# Data on crystals of three elements: maximum zone-centre phonon frequency without LO shift and mean nearest-neighbour distance

For each of 18 crystals of three elements, the table gives the maximum zone-centre phonon frequency without LO shift and mean nearest-neighbour distance as calculated with SevenNet-0+D3(BJ) in SevenNet.

```
crystal	structure	max. phonon at Γ, no LO shift (cm⁻¹)	mean nearest-neighbour distance (Å)
GeSn2Se6	C2/m	209.3	2.640
Sn3Se5S	P3m1	262.7	2.706
Ga3InS4	P3m1	323.8	2.392
Ga8As3P5	Pm	337.0	2.373
HfTiS4	P2/m	339.4	2.450
MoTeS	R3m	359.0	2.510
NaNbS3	R3c	467.1	2.376
GaBSb2	P-4m2	536.2	2.363
Sc3InO6	Pc	620.6	2.087
Li2SnO3	Cmc2_1	669.1	1.949
LuGaO3	C2/m	701.8	1.916
Sc6AlN7	Immm	711.4	2.175
KAlF4	Cmmm	737.4	1.940
YAlO3	R-3c	758.3	1.966
GeSnO4	Cmmm	775.6	1.941
Si5SnN8	F-43m	1087.3	1.868
SnSiO4	P6_3mc	1147.1	1.667
SiCO4	P6_3mc	1312.3	1.414
```

The highest maximum zone-centre phonon frequency without LO shift in the table belongs to SiCO4, at 1312.3 cm⁻¹, and the lowest to GeSn2Se6, at 209.3 cm⁻¹. There is a general tendency for a higher maximum zone-centre phonon frequency without LO shift to be accompanied by a smaller mean nearest-neighbour distance. The tendency does not hold for YAlO3 and LuGaO3. Here the crystal with the higher maximum zone-centre phonon frequency without LO shift, YAlO3 (758.3 cm⁻¹ against 701.8 cm⁻¹), has the larger mean nearest-neighbour distance (1.966 Å against 1.916 Å). For the 3 crystals that contain silicon, the maximum zone-centre phonon frequency without LO shift averages 1182.2 cm⁻¹. The remaining entries average 520.6 cm⁻¹.